Crystals of four elements: effective hole mass and effective electron mass

This page collects calculated effective hole mass and effective electron mass for 8 crystals of four elements. The calculations used revPBE as implemented in VASP. The crystal structures were relaxed beforehand with PBE.

\begin{tabular}{lrrr}
\hline
crystal & structure & hole mass (mₑ) & electron mass (mₑ) \\
\hline
Sc2Al3BN6 & P3m1 & 1.6 & 2.02 \\
AlGaWO6 & P-42\_1m & 1.8 & 0.75 \\
SrSc2ZrO6 & R32 & 0.9 & 0.73 \\
Ba2HfTiO6 & P4/mmm & 1.3 & 0.70 \\
Ba2ZrTiO6 & P4/mmm & 1.3 & 0.65 \\
Y2Al3BN6 & P3m1 & 1.1 & 0.35 \\
Ba2TiPbO6 & P4/mmm & 1.3 & 0.28 \\
Zn3Be2Te3Se2 & R3m & 0.3 & 0.14 \\
\hline
\end{tabular}

There is a general tendency for the effective hole mass to be larger in crystals where the effective electron mass is larger. SrSc2ZrO6 goes against this tendency. Its effective electron mass is larger than that of Ba2TiPbO6 (0.73 mₑ against 0.28 mₑ), yet its effective hole mass is smaller (0.9 mₑ against 1.3 mₑ). Crystals that contain aluminium (3 of them) average 1.5 mₑ in effective hole mass, compared with 1.0 mₑ for the remaining entries.